### Crystals that contain chromium and their calculated net spin moment per atom, formation energy and mean nearest-neighbour distance

Gathered in the table are 14 crystals that contain chromium, together with their net spin moment per atom, formation energy and mean nearest-neighbour distance as calculated with VASP using rev-vdW-DF2. The column of mean atomic masses derives from the formulas and not from the calculations.

```
crystal              net moment per atom (μB)  formation energy (eV/atom)  mean nearest-neighbour distance (Å)  mean atomic mass (u)
CrSbO3 (P4mm)                           0.000                       −1.61                               1.9975                    44
Cr2Ge2O5 (P-3m1)                        0.527                       −1.44                               2.0565                    37
Cr2SBr2O (Pmm2)                         1.000                       −1.06                               2.2833                    52
Cr2TeBr2O (Pmm2)                        1.064                       −0.70                               2.3183                    68
CrCoBr3Cl3 (R3)                         0.375                       −0.93                               2.3268                    57
CrAlCl6 (R3)                            0.375                       −1.50                               2.3313                    36
CrRuCl6 (R3)                            0.250                       −0.96                               2.3445                    46
CrNiBr3Cl3 (R3)                         0.248                       −0.87                               2.3687                    57
Cr4S3I4O (Pmm2)                         1.000                       −0.81                               2.4173                    69
CrAsBr (P3m1)                           0.679                       −0.22                               2.4804                    69
CrFeI3Br3 (R3)                          0.250                       −0.71                               2.5873                    91
CrPtTe4 (P2/m)                          0.453                       −0.24                               2.7002                   126
TaCrTe4 (Pmn2_1)                        0.458                       −0.22                               2.7087                   124
Zn3CrTl2Se4 (P-4m2)                     0.409                       −0.25                               2.7217                    97
```

The data suggest that the mean nearest-neighbour distance is generally larger in crystals whose mean atomic mass is higher. One pair that goes against it is Cr2SBr2O and CrAlCl6. Although Cr2SBr2O has the higher mean atomic mass, 52 u compared with 36 u, its mean nearest-neighbour distance of 2.2833 Å is smaller than the 2.3313 Å of CrAlCl6.

Likewise, Cr2TeBr2O has a higher mean atomic mass than CrRuCl6, with 68 u against 46 u, but its mean nearest-neighbour distance of 2.3183 Å is nonetheless smaller than that of CrRuCl6, which is 2.3445 Å. At one end of the range of mean nearest-neighbour distances stands Zn3CrTl2Se4 with 2.7217 Å, at the other CrSbO3 with 1.9975 Å. It should be kept in mind that such calculations cannot establish whether every one of these crystals can actually be made, and some are known only on paper.